## Calculated values of density of states near the Fermi level and density for crystals of three elements

Using PBE in VASP 6.6.1, we calculate the density of states near the Fermi level and density for each of 9 crystals of three elements. The table shows the values.

```
crystal,structure,DOS within 0.2 eV of the Fermi level (states/eV per atom),density (g/cm³)
BaV2C2,P4mm,0.7,4.8
Al2CuMo2,I4mm,0.7,7.0
SiGe2Pb,R3m,0.2,5.8
CdPt5As,P4/mmm,0.4,16.4
TiVMn,Imma,0.6,6.2
Ta2Co3Ag,R-3m,1.3,12.9
Ta4Ge3C,Pm,0.5,12.0
AlFe3B,Pm-3m,0.7,6.1
ZrNiSn,P-62m,0.6,8.2
```

The density of states near the Fermi level does not follow the density in any clear way in this set. Ta2Co3Ag has the highest density of states near the Fermi level in the table, 1.3 states/eV per atom, and SiGe2Pb has the lowest density of states near the Fermi level, 0.2 states/eV per atom.